For 19 crystals of space group P1 that contain oxygen, the density and lattice parameter a have been calculated with PET-OMat-S, using UPET. The results are collected in the table below. The mean atomic mass listed in the table is not a result of the calculations but follows directly from the chemical formula.

```json
[
  {"crystal": "HfTiV2O8", "density (g/cm³)": 5.70, "a (Å)": 4.659, "mean atomic mass (u)": 38},
  {"crystal": "TiVP4O14", "density (g/cm³)": 2.76, "a (Å)": 4.897, "mean atomic mass (u)": 22},
  {"crystal": "Ta3NbN4O4", "density (g/cm³)": 9.56, "a (Å)": 5.022, "mean atomic mass (u)": 63},
  {"crystal": "ZrHf2TiO8", "density (g/cm³)": 7.52, "a (Å)": 5.094, "mean atomic mass (u)": 52},
  {"crystal": "HfTiSi2O8", "density (g/cm³)": 2.89, "a (Å)": 5.321, "mean atomic mass (u)": 34},
  {"crystal": "MgMo2P2O10", "density (g/cm³)": 3.75, "a (Å)": 5.362, "mean atomic mass (u)": 29},
  {"crystal": "SiO2", "density (g/cm³)": 1.90, "a (Å)": 4.963, "mean atomic mass (u)": 20},
  {"crystal": "CrWMo2O12", "density (g/cm³)": 4.68, "a (Å)": 3.895, "mean atomic mass (u)": 39},
  {"crystal": "Al5InWO12", "density (g/cm³)": 5.48, "a (Å)": 5.654, "mean atomic mass (u)": 33},
  {"crystal": "MgW2P2O10", "density (g/cm³)": 5.17, "a (Å)": 5.374, "mean atomic mass (u)": 41},
  {"crystal": "GeO2", "density (g/cm³)": 2.88, "a (Å)": 5.216, "mean atomic mass (u)": 35},
  {"crystal": "SnO2", "density (g/cm³)": 3.02, "a (Å)": 5.812, "mean atomic mass (u)": 50},
  {"crystal": "K2Li8TaNbO10", "density (g/cm³)": 3.80, "a (Å)": 5.834, "mean atomic mass (u)": 26},
  {"crystal": "SiGeSnO6", "density (g/cm³)": 3.82, "a (Å)": 5.016, "mean atomic mass (u)": 35},
  {"crystal": "La2YScBe4O10", "density (g/cm³)": 5.00, "a (Å)": 5.159, "mean atomic mass (u)": 34},
  {"crystal": "Li2Al2SiGe3O12", "density (g/cm³)": 3.89, "a (Å)": 5.436, "mean atomic mass (u)": 25},
  {"crystal": "Ta2SbAsO8", "density (g/cm³)": 6.94, "a (Å)": 5.232, "mean atomic mass (u)": 57},
  {"crystal": "K2Li8NbVO10", "density (g/cm³)": 2.98, "a (Å)": 5.714, "mean atomic mass (u)": 20},
  {"crystal": "Zr3WO8", "density (g/cm³)": 6.78, "a (Å)": 5.211, "mean atomic mass (u)": 49}
]
```

In general, the higher the density, the higher the mean atomic mass, with some exceptions. Al5InWO12 and SnO2 form an exception: the higher density belongs to Al5InWO12 (5.48 g/cm³, compared with 3.02 g/cm³), whereas its mean atomic mass (33 u) is lower than that of SnO2 (50 u). The atoms of SnO2 are heavier than those of Al5InWO12. They also occupy more space (27.62 Å³ against 9.98 Å³ per atom), and this accounts for the lower density of SnO2.